The following 13 point defects in crystals that contain oxygen are listed with their maximum atomic spin moment and maximum gap near the Fermi level, as calculated in the unnamed plane-wave code with r2SCANh.

```
crystal    crystal structure                      defect  max. spin moment of an atom (μB)  max. gap near the Fermi level (eV)
GeNi2O4               spinel  Br-doped, cell of 28 atoms                               1.7                               0.793
ZnAg2SiO4                 Pc  Au-doped, cell of 32 atoms                               0.3                               0.913
Ca2SnO4                 Pbam   P-doped, cell of 28 atoms                               0.5                               1.419
TaNO                    C2/m  Pb-doped, cell of 48 atoms                               0.7                               1.561
CrIn2TeO8               Cmmm   N-doped, cell of 24 atoms                               1.9                               1.651
HfO2                  P2_1/c  As-doped, cell of 24 atoms                               0.4                               1.784
SrTiO3                I4/mcm   K-doped, cell of 40 atoms                               0.4                               1.822
LiLa2FeO6                R-3  Ru-doped, cell of 40 atoms                               2.6                               2.007
ScTaO4                  P2/c                      25% Ir                               1.0                               2.016
Sc2Ge2O7                C2/m   P-doped, cell of 33 atoms                               0.4                               2.018
Si2N2O                Cmc2_1   W-doped, cell of 60 atoms                               0.9                               2.647
Mg2VO3                  Immm   S-doped, cell of 36 atoms                               2.4                               3.087
SiO2                   I-42d                    6.25% Li                               0.6                               4.619
```

Maximum gap near the Fermi level ranges from 0.793 eV for Br-doped GeNi2O4 to 4.619 eV for SiO2 with 6.25% Li. No clear connection between maximum gap near the Fermi level and maximum atomic spin moment is apparent here. Similar maximum gap near the Fermi level, different maximum atomic spin moment: Ru-doped LiLa2FeO6 (2.007 eV, 2.6 μB) and P-doped Sc2Ge2O7 (2.018 eV, 0.4 μB). Crystals that contain silicon (3 of them) average 2.726 eV in maximum gap near the Fermi level. The remaining crystals average 1.816 eV.